The table lists the volume per atom, minimum optical phonon frequency, formation energy and maximum zone-centre phonon frequency without LO shift of 12 crystals that contain zirconium. All values were calculated with SevenNet-l3i5 in SevenNet 0.13.0.

<table>
<tr><th>crystal</th><th>structure</th><th>volume per atom (Å³)</th><th>min. optical phonon at Γ (cm⁻¹)</th><th>formation energy (eV/atom)</th><th>max. phonon at Γ, no LO shift (cm⁻¹)</th></tr>
<tr><td>Zr3Hf2CN4</td><td>R-3m</td><td>12.22</td><td>80.4</td><td>-1.62</td><td>581</td></tr>
<tr><td>Sr2ZrTiO6</td><td>Amm2</td><td>13.83</td><td>64.5</td><td>-3.16</td><td>735</td></tr>
<tr><td>ZrHf</td><td>WC type</td><td>23.02</td><td>64.4</td><td>0.00</td><td>102</td></tr>
<tr><td>Zr3Hf3O2</td><td>C2</td><td>17.92</td><td>64.2</td><td>-1.37</td><td>330</td></tr>
<tr><td>Ba3ZrHf2O9</td><td>P4/mmm</td><td>15.04</td><td>64.1</td><td>-3.33</td><td>697</td></tr>
<tr><td>ZrSi2Ge3</td><td>I-4m2</td><td>23.49</td><td>32.2</td><td>0.15</td><td>369</td></tr>
<tr><td>Sr3Zr2NbO9</td><td>P4/mmm</td><td>14.46</td><td>-63.9</td><td>-3.03</td><td>681</td></tr>
<tr><td>LiZrNbAg</td><td>Pmm2</td><td>18.44</td><td>-68.8</td><td>0.23</td><td>390</td></tr>
<tr><td>Ca3Zr2O7</td><td>I4/mmm</td><td>14.65</td><td>-158.5</td><td>-3.04</td><td>732</td></tr>
<tr><td>BaZr2GeO6</td><td>Pmm2</td><td>15.16</td><td>-185.9</td><td>-2.75</td><td>680</td></tr>
<tr><td>Zr2HfSiO8</td><td>P2/m</td><td>11.83</td><td>-225.4</td><td>-3.08</td><td>830</td></tr>
<tr><td>ZrNbGe2O6</td><td>P4/mmm</td><td>13.85</td><td>-270.2</td><td>-1.88</td><td>742</td></tr>
</table>

No crystal in the table exceeds the formation energy of LiZrNbAg, which is 0.23 eV/atom. None falls below that of Ba3ZrHf2O9, which is -3.33 eV/atom. In most pairs of crystals, the one with the higher maximum zone-centre phonon frequency without LO shift has the lower formation energy.

ZrNbGe2O6 does not fit this pattern when set beside Ba3ZrHf2O9. Its maximum zone-centre phonon frequency without LO shift is higher, 742 cm⁻¹ against 697 cm⁻¹. Its formation energy is higher, -1.88 eV/atom against -3.33 eV/atom. Split the table into the 8 crystals that contain oxygen and the others. The mean formation energy is -2.71 eV/atom in the first group. It is -0.31 eV/atom in the second. In the table, a minus sign marks a frequency as imaginary. Any imaginary frequency means the structure is not stable as given.